# The change in volume per atom, maximum atomic spin moment and density of states near the Fermi level of point defects in crystals that contain nickel

For 16 point defects in crystals that contain nickel, the table gives the change in volume per atom, maximum atomic spin moment and density of states near the Fermi level as calculated with PBEsol in VASP 6.6.1.

| crystal | crystal structure | defect | change in volume (%) | max. spin moment of an atom (μB) | DOS within 0.4 eV of the Fermi level (states/eV per atom) |
|---|---|---|---|---|---|
| Ni2Pd | CdI2 type | 11.1% Co | -1.32 | 1.9 | 1.45 |
| NiPt | P4/mmm | Au-doped, cell of 32 atoms | 0.40 | 0.7 | 1.44 |
| Fe2Ni | CdI2 type | Co-doped, cell of 27 atoms | 0.11 | 2.4 | 1.26 |
| MnCo4Ni3 | P-4m2 | 25% Fe | 0.42 | 2.8 | 1.21 |
| CoNi | P4/mmm | 12.5% Fe | 0.61 | 2.5 | 1.16 |
| MnCoNi3Pt3 | P4mm | 16.7% Fe | -1.78 | 3.4 | 1.12 |
| Fe5Ni3Pt2 | P4/mmm | 20% Ru | 1.69 | 2.7 | 0.99 |
| FeNiPt | P3m1 | 25% Ga | -1.40 | 2.7 | 0.96 |
| Fe7CoNi6 | P4/mmm | 16.7% Cu | 0.85 | 2.5 | 0.96 |
| Fe3CoNi8 | Pmmm | 6.25% Al | 1.15 | 2.8 | 0.87 |
| MnFe2Ni9 | P4/mmm | 11.1% Co | -0.08 | 3.1 | 0.86 |
| ZrNi4Sn | F-43m | Sb-doped, cell of 24 atoms | 0.16 | 0.1 | 0.86 |
| FeNi3 | P4/mmm | 25% Ga, +2.4% biaxial strain in the (001) plane | 0.35 | 2.8 | 0.86 |
| Ni4CuAuSn2 | R-3m | 25% Fe | 1.04 | 2.1 | 0.73 |
| TaAlNiAg | F-43m | Mn-doped, cell of 32 atoms | 0.02 | 0.9 | 0.48 |
| MnNiSb | half-Heusler | Cu-doped, cell of 24 atoms | 1.33 | 3.7 | 0.31 |

No crystal in the table exceeds the change in volume per atom of Fe5Ni3Pt2 with 20% Ru (1.69 %), and none falls below that of MnCoNi3Pt3 with 16.7% Fe (-1.78 %). The values of change in volume per atom and density of states near the Fermi level in the table appear unrelated.